Worked example with crystals that contain mercury and their mean nearest-neighbour distance, minimum direct gap and formation energy

For this exercise we took 13 crystals that contain mercury and calculated their mean nearest-neighbour distance, minimum direct gap and formation energy with PBE, using VASP. The results are in the table.

```
crystal             mean nearest-neighbour distance (Å)  minimum direct gap (eV)  formation energy (eV/atom)
HgPbTe2 (P3m1)                                   2.9511                     0.41                       −0.18
Zn3Cd2Hg3S8 (P3m1)                               2.4575                     0.30                       −0.47
MgHgF4 (Cmmm)                                    2.0742                     2.35                       −2.42
Al2In2CdHgO8 (Pm)                                2.0179                     0.53                       −1.75
ZnIn4HgO8 (F-43m)                                2.1654                     0.59                       −1.34
Sc2HgS4 (P-42m)                                  2.4800                     1.58                       −1.18
MgCd2HgTe4 (Amm2)                                2.8467                     0.34                       −0.48
Zn7HgS8 (P3m1)                                   2.3709                     1.54                       −0.71
Hg2PbSeS2 (P3m1)                                 2.6767                     0.27                       −0.21
HgAs2O6 (P-31m)                                  1.9300                     1.17                       −1.00
Zn3HgSe4 (P3m1)                                  2.5094                     0.15                       −0.55
ZnGa4HgS8 (C2)                                   2.3399                     1.64                       −0.62
Mg3HgS4 (Cm)                                     2.4799                     1.68                       −1.09
```

As a rule, a higher formation energy went along with a smaller minimum direct gap in this table. The rule was a tendency, and it had exceptions. The trend did not hold for every pair. ZnGa4HgS8 had the higher formation energy (−0.62 eV/atom against −1.75 eV/atom), yet its minimum direct gap (1.64 eV) was larger than that of Al2In2CdHgO8 (0.53 eV). A second case that broke the pattern involved HgPbTe2 and Zn3HgSe4. For HgPbTe2 we obtained a formation energy of −0.18 eV/atom and a minimum direct gap of 0.41 eV, and for Zn3HgSe4 a formation energy of −0.55 eV/atom and a minimum direct gap of 0.15 eV. So HgPbTe2 had the higher formation energy, but its minimum direct gap was larger. It is worth keeping in mind that these calculations said nothing about whether every crystal here can be made. Some are known only on paper.